Minimum direct gap and ionisation energy of single layers

For 8 single layers, we calculated the minimum direct gap and ionisation energy with WC as implemented in Quantum ESPRESSO 7.5. Structural relaxation was carried out earlier with a separate method, PBEsol.

| crystal | minimum direct gap (eV) | ionisation energy (eV) |
|---|---|---|
| SnSiO3 | 4.01 | 5.620 |
| ScCl3 | 3.96 | 8.128 |
| PbBi2Te4 | 1.20 | 5.416 |
| BiSbI6 | 2.46 | 6.182 |
| Sn2SeS | 0.97 | 4.286 |
| HfTeSe | 0.91 | 4.815 |
| GeSnBi4Te8 | 0.92 | 4.934 |
| HfSnO3 | 3.84 | 5.492 |

The ionisation energy mostly increases with the minimum direct gap, so a larger minimum direct gap usually means a higher ionisation energy. The tendency does not hold for SnSiO3 and ScCl3. Although SnSiO3 has a larger minimum direct gap, 4.01 eV compared with 3.96 eV, its ionisation energy of 5.620 eV is lower than the 8.128 eV of ScCl3. Across the table, the minimum direct gap spans from 0.91 eV for HfTeSe up to 4.01 eV for SnSiO3. Averaged over the 3 crystals that contain tellurium, the minimum direct gap is 1.01 eV, against 3.05 eV for the rest.